**Calculated minimum optical phonon frequency, elastic constant C11 and elastic constant C13 for a set of crystals that contain lead**

The table below collects the minimum optical phonon frequency, elastic constant C11 and elastic constant C13 of 16 crystals that contain lead, all of which were calculated at the PET-MAD-S 1.6 level with UPET.

```
crystal     structure  min. optical phonon at Γ (cm⁻¹)  C11 (GPa)  C13 (GPa)
CdPbSe2         P-4m2                             24.8      46.70       38.0
SnPbBi2         P-6m2                            -67.9      47.74       10.1
Ge3SnPb4          R3m                             20.9      67.73       28.0
Pb3Se2S         P-3m1                             39.8      81.08       41.0
MgSnPbSe3        P3m1                             48.2      82.44       40.4
BaPtPb          P-6m2                             37.8      84.46       32.3
Mg3Pb5SeS7        R3m                             26.1      92.85       44.3
LaIrPb3          I4mm                             39.8      94.94       47.3
BaW2PbO8          I-4                             37.4      96.13       48.6
Mg2SnPb2S5        R3m                             35.5      97.70       44.6
BePbAs2           R3m                             49.3     105.39       29.7
MgPbS2           R-3m                             81.2     105.62       41.9
Si3Ge5Pb2       I-4m2                             34.6     107.71       44.7
CaPbF4         P4/mmm                             99.0     112.61       53.2
Si14GePb        P-42m                             71.3     127.53       55.9
Ru4SiPb3           R3                             64.6     179.02       60.3
```

At one end of the range of elastic constants C11 stands Ru4SiPb3 with 179.02 GPa, at the other CdPbSe2 with 46.70 GPa. In most of these crystals a higher elastic constant C11 is matched by a higher elastic constant C13, although this holds as a tendency rather than a rule. A counterexample is provided by BePbAs2, whose elastic constant C11 is higher than that of Pb3Se2S (105.39 GPa against 81.08 GPa) while its elastic constant C13 is lower (29.7 GPa against 41.0 GPa). A further exception is found in MgPbS2 and LaIrPb3: MgPbS2 has the higher elastic constant C11 (105.62 GPa against 94.94 GPa), yet its elastic constant C13 of 41.9 GPa is lower than the 47.3 GPa of LaIrPb3. For the 3 crystals that contain silicon, the mean elastic constant C11 comes to 138.09 GPa, and for the remaining crystals to 85.80 GPa. Where the table reports a negative phonon frequency, this should be read as an imaginary frequency, which in turn shows that the crystal is not stable in the form considered. Calculations of this kind do not show whether all of these crystals can be made, and some of them exist only on paper.